Calculated band gap, effective hole mass and effective electron mass for crystals of space group Pmn2_1

This table holds band gap, effective hole mass and effective electron mass of 7 crystals of space group Pmn2_1. Each value is a PBEsol result from GPAW 26.7.0.

```
crystal   band gap (eV)  hole mass (mₑ)  electron mass (mₑ)
TiSiO4            1.662            1.70                 1.2
Li3PS4            2.673            1.38                 0.8
Zn3WN4            2.524            1.35                 0.8
TiGeO4            1.628            1.66                 0.6
Sb2SeSI2          1.163            0.74                 0.4
In2PBr            0.828            0.38                 0.4
MgHg2S3           0.314            0.43                 0.1
```

2.673 eV for Li3PS4 is the largest band gap listed. The smallest is 0.314 eV, for MgHg2S3. Effective electron mass and band gap tend to rise together. A larger effective electron mass usually comes with a larger band gap. The tendency does not always hold. For TiSiO4, the effective electron mass is larger than for Li3PS4 (1.2 mₑ against 0.8 mₑ), and still its band gap is smaller (1.662 eV against 2.673 eV). Usually, PBEsol gives band gaps smaller than those measured.